# Formation energy, volume per atom and density for a set of crystals of three elements

We report the formation energy, volume per atom and density of 14 crystals of three elements, calculated at the PBE level with SIESTA 5.4.2.

| crystal | formation energy (eV/atom) | volume per atom (Å³) | density (g/cm³) |
|---|---|---|---|
| GaBSb2 (R3m) | 0.27 | 24.4 | 5.51 |
| Si3Ge3Sn2 (R3m) | 0.11 | 25.8 | 4.33 |
| Ga6InSb7 (R3m) | -0.15 | 31.5 | 5.22 |
| La2MgIn9 (P-3m1) | -0.31 | 27.4 | 6.75 |
| Al5In2P7 (R3m) | -0.50 | 22.7 | 3.04 |
| ZrTiGe2 (Pmma) | -0.51 | 18.1 | 6.51 |
| InAlN2 (Pna2_1) | -0.76 | 13.2 | 5.35 |
| NbMoS4 (Cmmm) | -0.77 | 19.7 | 4.46 |
| ZnCd3O4 (C2/m) | -1.28 | 12.5 | 7.73 |
| TaVN2 (Imm2) | -1.36 | 9.9 | 10.87 |
| TaWO4 (P-42_1m) | -2.27 | 11.7 | 10.13 |
| Sr2SO (P4/mmm) | -2.38 | 23.3 | 3.97 |
| TaO2F (P4/mmm) | -2.95 | 15.5 | 6.23 |
| Hf3SiO8 (Cmmm) | -3.26 | 11.5 | 8.29 |

The density and the volume per atom broadly move in opposite directions: where the density is higher, the volume per atom is mostly smaller. La2MgIn9 and NbMoS4 go against this trend: La2MgIn9 has the higher density of the two (6.75 g/cm³ against 4.46 g/cm³), yet its volume per atom is larger (27.4 Å³ against 19.7 Å³).

La2MgIn9 takes up more room per atom than NbMoS4, yet it is denser. The reason is the mean atomic mass, 111 u for La2MgIn9 against 53 u for NbMoS4. Ga6InSb7 and Al5In2P7 do not follow the tendency either, since Ga6InSb7 has the higher density (5.22 g/cm³ vs. 3.04 g/cm³) while its volume per atom is larger than that of Al5In2P7 (31.5 Å³ vs. 22.7 Å³). The higher density of Ga6InSb7 compared with Al5In2P7 follows from its mean atomic mass of 99 u against 42 u, which outweighs its larger volume per atom. TaVN2 shows the highest density in the table, at 10.87 g/cm³, while Al5In2P7 shows the lowest, at 3.04 g/cm³. The 3 crystals that contain tantalum have a mean density of 9.08 g/cm³, compared with 5.56 g/cm³ for the rest.